## Crystals with the rock-salt structure, density and mean nearest-neighbour distance

For 11 crystals with the rock-salt structure, density and mean nearest-neighbour distance were calculated with HSE06 in the unnamed code, and the table gives the results. Mean atomic mass needs no calculation and is derived from the formula.

```
crystal,density (g/cm³),mean atomic mass (u),mean nearest-neighbour distance (Å)
VC,6.0,31.48,2.05
NbN,8.5,53.46,2.19
NbB,7.1,51.86,2.29
CaO,3.4,28.04,2.40
NiSe,7.6,68.83,2.47
SrO,5.0,51.81,2.58
GaAs,6.4,72.32,2.66
InP,5.9,72.90,2.74
InS,5.5,73.44,2.82
CdSe,6.9,95.69,2.84
HgSe,9.9,139.78,2.87
```

Mean nearest-neighbour distance and mean atomic mass tend to rise together in this table. CaO and NbN go against this tendency. The mean nearest-neighbour distance of CaO is 2.40 Å and that of NbN is 2.19 Å, but the mean atomic mass of CaO, 28.04 u, is lower than that of NbN, 53.46 u. The mean nearest-neighbour distance is largest for HgSe and smallest for VC.